For 13 crystals that contain aluminium, the band gaps were calculated at the LDA level using GPAW 26.7.0. The results are collected in the following table. The geometries used here come from an earlier relaxation with r2SCAN+D3(BJ). Note on the columns: the mean atomic mass is obtained from the formula, not from the calculations.

```
crystal,mean atomic mass (u),band gap (eV)
AlHO2 (Cmc2_1),15,5.41
AlB7N8 (Fmm2),13,3.52
AlB6N7 (Fmm2),14,3.05
AlB3N4 (Pmm2),14,2.34
AlPS4 (I222),31,2.26
AlGa2InO6 (Cm),38,2.24
AlB7N8 (Cm),13,1.64
Al4PN3 (P-6m2),23,1.14
AlGeTe3 (P-31m),96,0.90
Al8Te4Se3S (P3m1),62,0.88
AlIn3Se4 (Cm),86,0.50
NbAlAs2Br2 (P2/m),72,0.00
AlPbTe3 (P-31m),123,0.00
```

The mean band gap is 0.59 eV over the 3 crystals that contain tellurium and 2.21 eV over the rest. As a rule, though not without exception, a crystal with a higher mean atomic mass has a smaller band gap. Compare AlHO2 and AlB7N8 (Cm): the mean atomic mass is 15 u for AlHO2 and 13 u for AlB7N8 (Cm), so AlHO2 has the higher mean atomic mass. Its band gap, however, is larger: 5.41 eV against 1.64 eV. Likewise, AlGa2InO6 has a higher mean atomic mass than Al4PN3, 38 u against 23 u, while the band gap of AlGa2InO6 is larger than that of Al4PN3, 2.24 eV against 1.14 eV.